## Elastic constant C11, Poisson's ratio and longitudinal speed of sound across crystals that contain tin

This entry covers 14 crystals that contain tin. Their elastic constant C11, Poisson's ratio and longitudinal speed of sound come from PBEsol calculations run in the unnamed code.

\begin{tabular}{lrrrr}
\hline
crystal & structure & C11 (GPa) & Poisson's ratio & longitudinal speed of sound (km/s) \\
\hline
LiGaSnS4 & I-4 & 38.9 & 0.260 & 3.8 \\
SrSn2PbO6 & P4/mmm & 300.9 & 0.263 & 6.0 \\
Cs2SnBr6 & Fm-3m & 16.8 & 0.265 & 2.1 \\
Y3Mg2Sn & P-3m1 & 110.7 & 0.276 & 4.4 \\
Sn3PbS4 & Pm-3m & 152.2 & 0.279 & 4.2 \\
Mg2TiSnO6 & R3 & 296.3 & 0.285 & 7.4 \\
MoSnO4 & I4\_1md & 423.5 & 0.317 & 7.2 \\
MgZnSn2O6 & R3 & 289.2 & 0.321 & 6.2 \\
Cs2SnF6 & Fm-3m & 21.8 & 0.323 & 2.2 \\
Fe2CoSn & F-43m & 230.6 & 0.335 & 5.4 \\
SrZnSn2O6 & R3 & 247.4 & 0.338 & 5.4 \\
Ni3Sn2P2 & R-3m & 167.6 & 0.341 & 4.8 \\
AgAuSn2 & P-3m1 & 100.9 & 0.375 & 3.3 \\
CuAgSn & R3m & 103.9 & 0.389 & 3.6 \\
\hline
\end{tabular}

Sorting the crystals by Poisson's ratio does not bring any clear order into the longitudinal speed of sound.